**Transverse speed of sound, Young's modulus and formation energy for a set of crystals of space group Pmm2 that contain platinum**

Set out below are the transverse speed of sound, Young's modulus and formation energy of 10 crystals of space group Pmm2 that contain platinum. Every value was calculated with MACE 0.3.16, using MACE-MPA-0.

| crystal | transverse speed of sound (km/s) | Young's modulus (GPa) | formation energy (eV/atom) |
|---|---|---|---|
| Ti2PdPt | 1.94 | 111 | −0.7521 |
| CrFeNiPt | 2.73 | 223 | −0.0775 |
| Fe3Ni4Pd4Pt | 2.80 | 218 | −0.0921 |
| CoNi6Pt | 2.81 | 226 | −0.0132 |
| Mn2FePd4Pt | 2.43 | 171 | −0.2433 |
| FeNi6Pt | 2.76 | 216 | −0.0546 |
| FeCo2Pt | 2.37 | 182 | −0.0527 |
| Fe2Ni6Pd3Pt | 2.73 | 208 | −0.0453 |
| Zr2Pt2SiGe3 | 2.34 | 141 | −0.6279 |
| NbPtIrW | 2.68 | 334 | −0.4261 |

At −0.0132 eV/atom, the formation energy of CoNi6Pt is the highest in the table, whereas that of Ti2PdPt, at −0.7521 eV/atom, is the lowest. There is a general tendency for the transverse speed of sound to be higher in those crystals whose formation energy is higher.

Compare FeCo2Pt with Fe3Ni4Pd4Pt: the formation energy is higher for FeCo2Pt (−0.0527 eV/atom, against −0.0921 eV/atom), whereas the transverse speed of sound is lower (2.37 km/s, against 2.80 km/s). If one separates the 5 crystals that contain nickel from the others, the mean formation energy is −0.0565 eV/atom in the first group and −0.4204 eV/atom in the second.